**Crystals of space group I-4m2: maximum zone-centre phonon frequency without LO shift, bulk modulus, density and volume per atom**

The table below lists the maximum zone-centre phonon frequency without LO shift, bulk modulus, density and volume per atom of 15 crystals of space group I-4m2, all calculated with PET-OMat-S in UPET.

```
crystal,"max. phonon at Γ, no LO shift (cm⁻¹)",bulk modulus (GPa),density (g/cm³),volume per atom (Å³)
Fe2CoNi,296,162.8,8.4,11.29
AlGa2Sb3,321,47.2,4.9,30.09
Al3BiSb2,318,44.5,4.7,31.28
GaIn2Sb2As,200,41.9,5.3,32.02
CdCu2O3,450,102.2,6.3,12.68
AlGa2As2P,377,66.4,4.2,22.70
KMnRuAs2,268,39.8,5.3,21.64
NbAl2Co,373,144.2,5.8,14.64
LaCoCuSi2,332,110.7,6.3,16.64
LaCoPdSi2,341,113.1,6.9,17.36
LiLaSb2O7,797,70.5,5.3,14.16
Zn4CdSe3S2,297,57.6,4.8,23.32
CoPdB2,711,233.7,8.4,9.22
BeCd2Te2Se,436,44.2,5.4,29.32
Ti2Mo2CN,725,192.2,6.8,12.76
```

The highest bulk modulus here belongs to CoPdB2, at 233.7 GPa. The lowest bulk modulus belongs to KMnRuAs2, at 39.8 GPa. Broadly, the crystals with a larger volume per atom are the ones with a lower bulk modulus, though there are exceptions. AlGa2Sb3 doesn't fit that tendency. Its volume per atom is larger than that of KMnRuAs2 (30.09 Å³ against 21.64 Å³), yet its bulk modulus is higher (47.2 GPa against 39.8 GPa). CdCu2O3 and Ti2Mo2CN have nearly the same volume per atom (12.68 Å³ and 12.76 Å³), but clearly different values of bulk modulus: 102.2 GPa and 192.2 GPa. For the 5 crystals that contain cobalt, the mean bulk modulus is 152.9 GPa. For all the others it is 70.7 GPa.